**Worked example with crystals that contain oxygen: formation energy, mean nearest-neighbour distance and density**

In this example, SevenNet 0.13.0 and SevenNet-0 were used to calculate the formation energy, mean nearest-neighbour distance and density for 8 crystals that contain oxygen, and the results are collected in the table below.

```
crystal,formation energy (eV/atom),mean nearest-neighbour distance (Å),density (g/cm³)
Ti2N2O (Cmc2_1),-1.8571,1.867,2.82
Ba2CdB6O12 (R-3),-2.5571,1.544,3.96
Ti3NbO8 (C222),-2.9381,1.968,4.13
CuScO2 (R3m),-2.0210,1.998,4.38
Sc2TaNbO8 (Pmmm),-3.1014,2.020,5.54
AlIn3O6 (Cm),-1.8320,2.017,6.00
Y3TaO7 (Cmcm),-3.4325,2.109,6.24
In6IrSn2O8 (Fm-3m),-1.2777,2.177,7.30
```

Next, compare density and mean nearest-neighbour distance. In this table, a higher density usually goes along with a larger mean nearest-neighbour distance. Looking closely, Ba2CdB6O12 and Ti2N2O do not fit the pattern. The density is 3.96 g/cm³ for Ba2CdB6O12 and 2.82 g/cm³ for Ti2N2O, while the mean nearest-neighbour distance is 1.544 Å for Ba2CdB6O12 and 1.867 Å for Ti2N2O, so the mean nearest-neighbour distance of Ba2CdB6O12 is smaller. Remember that some of these crystals exist only on paper, and calculations of this kind do not show whether all of them can be made.